Table of crystals with the half-Heusler structure with band gap, lattice parameter a and minimum optical phonon frequency

The table lists band gap, lattice parameter a and minimum optical phonon frequency for 10 crystals with the half-Heusler structure. We compute all values with PBEsol in CP2K 2026.2.

| crystal | band gap (eV) | a (Å) | min. optical phonon at Γ (cm⁻¹) |
|---|---|---|---|
| TiFeSb | 0.0 | 5.9363 | 218 |
| ZnAuAs | 0.0 | 6.1303 | 75 |
| YPtP | 0.0 | 6.2345 | 145 |
| CaAuAs | 0.0 | 6.5096 | 103 |
| VCoSi | 0.5 | 5.3681 | 306 |
| ZrNiSn | 0.6 | 6.1188 | 198 |
| TiCoBi | 1.0 | 6.0030 | 206 |
| TaCoSn | 1.1 | 5.9328 | 181 |
| LiZnP | 1.2 | 5.6902 | 238 |
| TiCoAs | 1.4 | 5.5585 | 262 |

- The lattice parameter a hardly separates ZnAuAs (6.1303 Å) from ZrNiSn (6.1188 Å). The band gap does, with 0.0 eV against 0.6 eV.
- We see a general tendency for a larger lattice parameter a to go with a smaller band gap.
- Compare TaCoSn with VCoSi: the lattice parameter a of TaCoSn is larger (5.9328 Å against 5.3681 Å), and still its band gap is larger, at 1.1 eV against 0.5 eV.
- Mean band gap: 1.0 eV for the 4 crystals that contain cobalt, 0.3 eV for all others.